Calculated with rev-vdW-DF2 in CP2K, the effective electron mass and minimum direct gap of 7 sheets that contain selenium are collected in the table below. The geometries used here were relaxed with PBE+D3(BJ) in an earlier step.

```
crystal,form,electron mass (mₑ),minimum direct gap (eV)
ZnSnSe2,2 layers,0.43,0.8
WMoTeSe3,2 layers,0.56,0.9
ZrSeS,2 layers,0.41,1.2
WSeS,2 layers,0.61,1.2
MoSe2,4 layers,0.64,1.3
W2MoSe3S3,2 layers,0.80,1.4
HfSe2,single layer,0.30,1.5
```

HfSe2 has the largest minimum direct gap, 1.5 eV, while ZnSnSe2 has the smallest, 0.8 eV. No clear link between the effective electron mass and the minimum direct gap appears in these data.